The following table contains the band gap, volume per atom and density of 17 crystals that contain fluorine. All values are calculated, using PBE in Quantum ESPRESSO.

```
crystal	structure	band gap (eV)	volume per atom (Å³)	density (g/cm³)
CsPd2F5	Imma	0.00	18.36	4.98
Li2NbF6	P-31m	0.00	11.30	3.60
MgZnNF	P-6m2	0.00	12.34	4.13
Ti2HF	P-4m2	0.00	11.50	4.18
CuAgF2	P4/mmm	0.00	14.08	6.17
SrAgSeF	P4/nmm	1.04	20.67	5.89
CsAgF2	P4/mmm	1.55	22.38	5.17
Rb4PdPtF12	R-3m	1.56	19.09	4.21
TlF	zinc blende	3.18	29.03	6.39
K3TiF7	P4/mbm	3.33	16.98	2.65
CaCdF4	Pmmn	4.21	13.80	4.58
KCaCO3F	P-6m2	4.40	14.76	2.54
BaSrF4	Imma	6.35	18.63	4.47
Rb2SiF6	Fm-3m	6.95	17.91	3.23
NaLiP2F12	R-3m	7.20	14.03	2.37
LuF3	P-3m1	7.51	13.57	7.09
YF3	Pnma	7.67	12.92	4.69
```

Of the crystals in the table, 3 contain silver. Their mean band gap is 0.86 eV, while that of the other crystals is 3.74 eV. The table does not suggest any clear connection between the density and the band gap.